# A table of computed density and volume per atom for crystals of four elements

This table gives computed density and volume per atom for 15 crystals of four elements. The calculations used PBEsol as implemented in GPAW 26.7.0.

| crystal | density (g/cm³) | volume per atom (Å³) |
|---|---|---|
| ZrTa2Mo3C6 (P2/m) | 10.406 | 10.8 |
| ZrHfPb2O6 (Fm-3m) | 9.200 | 14.1 |
| Hf2NbMoO8 (Amm2) | 8.983 | 10.4 |
| TiTaVC3 (P3m1) | 8.796 | 9.9 |
| Ni3IrSi3Ge (Pm) | 8.480 | 12.9 |
| BiSbSeO2 (Cmmm) | 8.423 | 17.4 |
| HfSiGeN4 (Cm) | 7.403 | 10.7 |
| CdHgTeS (Pmm2) | 6.667 | 29.4 |
| Ge3Sn2Te4Se (Cm) | 6.321 | 27.4 |
| Ga3In2TlSb6 (Pmm2) | 6.009 | 31.6 |
| Ge3TeSeS (P3m1) | 5.684 | 22.2 |
| ZnAlSbSe (R3m) | 4.714 | 25.8 |
| AlCuMo2S8 (P2) | 4.446 | 16.8 |
| ScSnSbS4 (I-4m2) | 4.297 | 22.8 |
| CaSnPbCl6 (P312) | 3.667 | 29.1 |

At 31.6 Å³, Ga3In2TlSb6 shows the largest volume per atom of the set. TiTaVC3 shows the smallest, with 9.9 Å³. We observe an inverse trend between the density and the volume per atom. Exceptions may occur. CdHgTeS and AlCuMo2S8 run against this trend. CdHgTeS has the higher density (6.667 g/cm³ against 4.446 g/cm³). Yet its volume per atom is larger (29.4 Å³ against 16.8 Å³). Although its atoms take up more room, CdHgTeS is denser than AlCuMo2S8. Its atoms are heavier on average, at 118 u against 45 u. Density equals mean atomic mass over volume per atom. The higher mass of CdHgTeS fully accounts for its higher density.